**Calculated density and mean nearest-neighbour distance of crystals of space group C2/m**

Calculated values of the density and mean nearest-neighbour distance for 16 crystals of space group C2/m are summarized below. The calculations used PET-MAD-S 1.6 as implemented in UPET 0.3.1. Unlike the other columns, the mean atomic mass is fixed by the formula and was not calculated.

\begin{tabular}{lrrr}
\hline
crystal & mean atomic mass (u) & density (g/cm³) & mean nearest-neighbour distance (Å) \\
\hline
WMoB8 & 37 & 7.22 & 1.872 \\
Zn2GeSnO6 & 42 & 6.13 & 1.909 \\
SrW2O6 & 61 & 7.28 & 1.970 \\
NaZnGa8 & 65 & 5.51 & 2.592 \\
AlRh & 65 & 7.88 & 2.547 \\
ZrTa2Nb3N6 & 68 & 10.25 & 2.181 \\
ZrHf2TiN4 & 69 & 10.14 & 2.217 \\
Si3Pb & 73 & 4.96 & 2.424 \\
WSiGe & 95 & 11.10 & 2.608 \\
Hf3Ta2N5 & 97 & 14.23 & 2.213 \\
SrCaCd4Sb4 & 106 & 5.93 & 2.956 \\
Cs2LaYZn2Te6 & 116 & 5.06 & 2.946 \\
IrSe2 & 117 & 9.88 & 2.460 \\
Sn2Sb2Te5 & 124 & 6.10 & 2.977 \\
W3Mo2 & 149 & 15.56 & 2.733 \\
Pb3TeSe2 & 151 & 7.97 & 3.106 \\
\hline
\end{tabular}

Crystals with a larger mean nearest-neighbour distance tend to have a higher mean atomic mass as well, although the trend is not strict. NaZnGa8 runs against this trend. Its mean nearest-neighbour distance is larger than that of Hf3Ta2N5 (2.592 Å against 2.213 Å), yet its mean atomic mass is lower (65 u against 97 u). A further exception is found for WSiGe and IrSe2: WSiGe has the larger mean nearest-neighbour distance (2.608 Å against 2.460 Å), yet its mean atomic mass of 95 u is lower than the value of 117 u for IrSe2.